The table lists the lattice parameter a and density of 6 crystals of space group Pm-3m that contain bromine, calculated with LAK in VASP 6.6.1.

```
crystal,a (Å),density (g/cm³)
Li4BrCl3,5.218,2.5
Li4Br3Cl,5.420,3.2
Ca3AsBr3,5.957,3.4
Li4IBr3,5.694,3.5
Li4I3Br,5.986,3.8
Sr3AsBr3,6.288,3.9
```

Sr3AsBr3 tops the table in density with 3.9 g/cm³, while Li4BrCl3 is at the bottom with 2.5 g/cm³. Where the lattice parameter a is larger, the density is usually higher too. Not all crystals follow this. Ca3AsBr3 has a larger lattice parameter a than Li4IBr3 (5.957 Å against 5.694 Å) but a lower density (3.4 g/cm³ against 3.5 g/cm³).